The table lists minimum direct gaps for 9 crystals of space group Imm2 that contain arsenic, calculated with mBJ in VASP. All calculations used structures relaxed earlier with PBE. Mean atomic masses follow from the formulas, not from the calculations.

<table>
<tr><th>crystal</th><th>mean atomic mass (u)</th><th>minimum direct gap (eV)</th></tr>
<tr><td>AlIn2SbAs2</td><td>88.0</td><td>0.5</td></tr>
<tr><td>GaIn2As3</td><td>87.4</td><td>0.5</td></tr>
<tr><td>Ga4InAs5</td><td>76.8</td><td>0.9</td></tr>
<tr><td>Al2InSbAs2</td><td>73.4</td><td>1.0</td></tr>
<tr><td>Al2Ga3Sb2As3</td><td>73.1</td><td>1.1</td></tr>
<tr><td>Al2InAs2P</td><td>58.3</td><td>1.9</td></tr>
<tr><td>AlGa2As2P</td><td>57.9</td><td>2.0</td></tr>
<tr><td>Al2Ga3As3P2</td><td>55.0</td><td>2.2</td></tr>
<tr><td>Al3As2P</td><td>43.6</td><td>2.3</td></tr>
</table>

The 4 crystals that contain phosphorus have a mean minimum direct gap of 2.1 eV, the others one of 0.8 eV. As the mean atomic mass rises, the minimum direct gap mostly falls.